## Calculated values of distance to the site's neighbours and change in volume per atom: point defects in crystals that contain gallium

For each of the 10 point defects in crystals that contain gallium below, the distance to the site's neighbours and change in volume per atom were calculated with PBEsol, using the unnamed plane-wave code.

```
crystal     crystal structure                                             defect  mean distance to neighbours (Å)  change in volume (%)
GaN               zinc blende                                            3.7% Cr                             1.93                   0.1
AlGaPN                    R3m                                           14.3% Mg                             1.99                  -0.4
LuGaO3                     Cm                         In-doped, cell of 30 atoms                             2.04                  -0.4
Ga3InSbAs3                 Cm                                            5.56% C                             2.10                  -2.6
Ga2CdS4                   I-4                          P-doped, cell of 35 atoms                             2.38                   0.5
GaP               zinc blende                         Ta-doped, cell of 32 atoms                             2.41                   1.0
Ga5Ni                  I4/mcm                         Cu-doped, cell of 24 atoms                             2.60                   1.3
GaSb              zinc blende                                           12.5% Ta                             2.69                   2.0
GaAl3As4                 C2/m  25% Se, −1.2% biaxial strain in the (11-20) plane                             2.74                   0.4
GaAgTe2                 I-42d                         Sn-doped, cell of 32 atoms                             2.88                   2.3
```

As a rule, though not always, a larger distance to the site's neighbours comes with a larger change in volume per atom. The tendency does not hold for Ga3InSbAs3 with 5.56% C and GaN with 3.7% Cr. Although Ga3InSbAs3 with 5.56% C has a larger distance to the site's neighbours (2.10 Å, against 1.93 Å for GaN with 3.7% Cr), its change in volume per atom of -2.6 % is smaller than the 0.1 % of GaN with 3.7% Cr. The same departure is seen for GaAl3As4 with 25% Se relative to Ta-doped GaP, where GaAl3As4 with 25% Se has the larger distance to the site's neighbours (2.74 Å against 2.41 Å) and yet a change in volume per atom that is smaller (0.4 % versus 1.0 %). Of the crystals listed, Sn-doped GaAgTe2 has the largest distance to the site's neighbours (2.88 Å) and GaN with 3.7% Cr the smallest (1.93 Å).